### Density, volume per atom and band gap of crystals of three elements: calculated values

For 8 crystals of three elements, the density, volume per atom and band gap given here were obtained from calculations with r2SCAN+SOC, performed in VASP 6.6.1. The mean atomic mass given in the table is not a result of the calculations. It follows directly from the chemical formula.

| crystal | structure | density (g/cm³) | mean atomic mass (u) | volume per atom (Å³) | band gap (eV) |
|---|---|---|---|---|---|
| SnPbTe2 | P4/mmm | 7.18 | 145 | 33.6 | 0.00 |
| GaInTe3 | R32 | 6.18 | 113 | 30.5 | 0.00 |
| TiPtGe | half-Heusler | 9.97 | 105 | 17.5 | 0.96 |
| GaInSe3 | R32 | 5.90 | 84 | 23.7 | 0.00 |
| BaSr3O4 | Pm-3m | 5.25 | 58 | 18.4 | 2.81 |
| BaTiO3 | P4mm | 5.99 | 47 | 12.9 | 2.23 |
| Sr3MgO4 | Pm-3m | 4.63 | 44 | 15.7 | 2.69 |
| CaTiO3 | P4mm | 3.87 | 27 | 11.7 | 2.54 |

- As a rule, though with some deviations, the crystals whose volume per atom is larger are also those whose mean atomic mass is higher.
- One deviation concerns GaInSe3 and TiPtGe. The volume per atom is larger for GaInSe3, at 23.7 Å³ against 17.5 Å³, but the mean atomic mass of GaInSe3, 84 u, is lower than that of TiPtGe, 105 u.
- Taken as a group, the 4 crystals that contain oxygen reach a mean volume per atom of 14.7 Å³. The mean for the rest of the table is 26.3 Å³.